### Crystals that contain strontium: band gaps

The table lists the band gaps of 14 crystals that contain strontium, calculated with HSE06@PBE in GPAW. The crystal structures were relaxed beforehand with PBEsol. Only the mean atomic mass is not a calculated value. It is derived from the formula.

| crystal | mean atomic mass (u) | band gap (eV) |
|---|---|---|
| SrCaF4 (Imma) | 34 | 9.10 |
| SrMgF4 (R-3m) | 31 | 8.09 |
| SrMgF4 (P4/mmm) | 31 | 8.04 |
| SrCaW2O8 (I-4) | 52 | 6.01 |
| BaSrHfSnO6 (F-43m) | 62 | 5.88 |
| Sr2ZrHfO6 (Pmna) | 54 | 5.64 |
| Ba3SrNb2O9 (P6_3/mmc) | 55 | 5.34 |
| Sr4SeO3 (Pm-3m) | 60 | 4.08 |
| CsSrH3 (cubic perovskite) | 45 | 3.79 |
| Sr2SO (R-3m) | 56 | 3.54 |
| SrCdAsF (P4/nmm) | 73 | 1.73 |
| BaSrH4 (P4/mmm) | 38 | 1.57 |
| SrWSe4 (I4_1/a) | 98 | 1.42 |
| SrLiIn3P4 (P-43m) | 63 | 1.06 |

There is a general tendency for the band gap to be smaller in crystals where the mean atomic mass is higher. Compare BaSrHfSnO6 and BaSrH4: the mean atomic mass of BaSrHfSnO6 is higher (62 u against 38 u), while its band gap of 5.88 eV is larger than the 1.57 eV of BaSrH4. The mean atomic mass hardly separates BaSrHfSnO6 (62 u) from SrLiIn3P4 (63 u). The band gap does, at 5.88 eV against 1.06 eV.